**The bulk moduli of crystals of two elements**

This table brings together 12 crystals of two elements and their bulk moduli. The numbers come from LDA calculations run in the unnamed plane-wave code. Unlike the other columns, the mean atomic mass needs no calculation: it comes straight from the formula.

| crystal | structure | bulk modulus (GPa) | mean atomic mass (u) |
|---|---|---|---|
| ZrN | P6_3/mmc | 279 | 53 |
| Ta2H | C222 | 223 | 121 |
| RuP2 | Pnnm | 213 | 54 |
| CuPd | R-3m | 207 | 85 |
| TmPt2 | Fd-3m | 184 | 186 |
| In2O3 | corundum | 177 | 56 |
| NdN | rock salt | 156 | 79 |
| PtIn2 | Fm-3m | 118 | 142 |
| Al12W | Im-3 | 99 | 39 |
| AgIn2 | I4/mcm | 76 | 113 |
| In2Te3 | R-3m | 49 | 122 |
| Ga2Se3 | Imm2 | 38 | 75 |

Of all the crystals in the table, ZrN has the highest bulk modulus at 279 GPa, while Ga2Se3 has the lowest bulk modulus at 38 GPa. In this table, the bulk modulus and the mean atomic mass show no clear relation to each other. If we split the table, the 4 crystals that contain indium come to a mean bulk modulus of 105 GPa, against 175 GPa for all others.